### Crystals that contain sulfur: calculated refractive index and band gap

The table lists the refractive index and band gap of 7 crystals that contain sulfur, calculated with PBEsol in the unnamed plane-wave code.

| crystal | long-wavelength refractive index | band gap (eV) |
|---|---|---|
| Cs4Au6S5 (P31m) | 2.1 | 2.2 |
| LaCS (C2/m) | 2.7 | 1.3 |
| GaInTeS2 (Cc) | 2.6 | 1.6 |
| Li2MgSiSe3S (Cm) | 2.2 | 2.4 |
| SrLi2SnS4 (I-42m) | 2.3 | 2.4 |
| Ge3SnS8 (C2) | 2.5 | 2.0 |
| Li2S (antifluorite) | 2.0 | 3.2 |

Of all entries, Li2S has the largest band gap, 3.2 eV, and LaCS the smallest, 1.3 eV. As a tendency, band gap and refractive index move in opposite directions across these crystals.

The tendency does not hold for SrLi2SnS4 and Cs4Au6S5. With 2.4 eV against 2.2 eV, SrLi2SnS4 leads in band gap, while its refractive index of 2.3 is higher than the 2.1 of Cs4Au6S5. For the 3 crystals that contain lithium, the mean band gap comes to 2.7 eV. The remaining crystals average 1.8 eV.

PBEsol usually underestimates band gaps compared with measurement.